Table of shear modulus, bulk modulus and Debye temperature, calculated with PET-OMAD-S in UPET 0.3.1, covering 9 crystals that contain indium.

```
crystal  structure  shear modulus (GPa)  bulk modulus (GPa)  elastic Debye temperature (K)
In4As3P       Pmm2                 26.6                55.7                            244
Ga4InN5        R3m                 84.7               165.3                            528
In4AsP3      I-42m                 30.1                61.9                            275
AlIn5N6       P3m1                 53.0               140.6                            391
Ga2InP3      I-4m2                 36.6                72.4                            342
GaInSb2       R-3m                 16.4                54.6                            174
ScInN2       P-4m2                 43.1               136.4                            391
AlIn3P4      P-4m2                 33.0                69.9                            320
GaIn3N4      Pm-3m                106.5               178.5                            522
```

Of all entries, Ga4InN5 shows the highest Debye temperature (528 K) and GaInSb2 the lowest (174 K). Most crystals with a higher Debye temperature have a higher bulk modulus too, but the trend is not strict. The trend fails for Ga4InN5 and GaIn3N4. Although the Debye temperature of Ga4InN5 is higher (528 K, against 522 K), its bulk modulus is lower, at 165.3 GPa against 178.5 GPa. Split by whether they contain nitrogen: 4 crystals do, with a mean Debye temperature of 458 K, and the rest average 271 K.